Crystals of space group Pc and their formation energy, lattice parameter b, shear modulus and lattice parameter c

We ran PET-OMat-S+D3(BJ) calculations in UPET on 8 crystals of space group Pc, and what you see in the table are the resulting formation energy, lattice parameter b, shear modulus and lattice parameter c.

| crystal | formation energy (eV/atom) | b (Å) | shear modulus (GPa) | c (Å) |
|---|---|---|---|---|
| Zn2GeSnN4 | -0.2183 | 5.67 | 80 | 8.489 |
| Mg2GeSnN4 | -0.5927 | 6.74 | 69 | 5.650 |
| Mg2SiSnN4 | -0.8616 | 6.75 | 68 | 5.443 |
| Ga2Cu2SeS3 | -0.5879 | 7.60 | 33 | 6.538 |
| Sn2Se3S | -0.4160 | 7.61 | 19 | 6.586 |
| GeSeS | -0.3273 | 7.80 | 17 | 6.206 |
| YInTe2Cl2 | -1.3559 | 7.99 | 8 | 7.672 |
| NaIn2AgSe4 | -0.5625 | 8.97 | 8 | 7.308 |

The 3 crystals that contain nitrogen have a mean shear modulus of 72 GPa, and the rest have one of 17 GPa. If you sort by shear modulus, the lattice parameter b mostly goes down, so a higher shear modulus tends to come with a smaller lattice parameter b.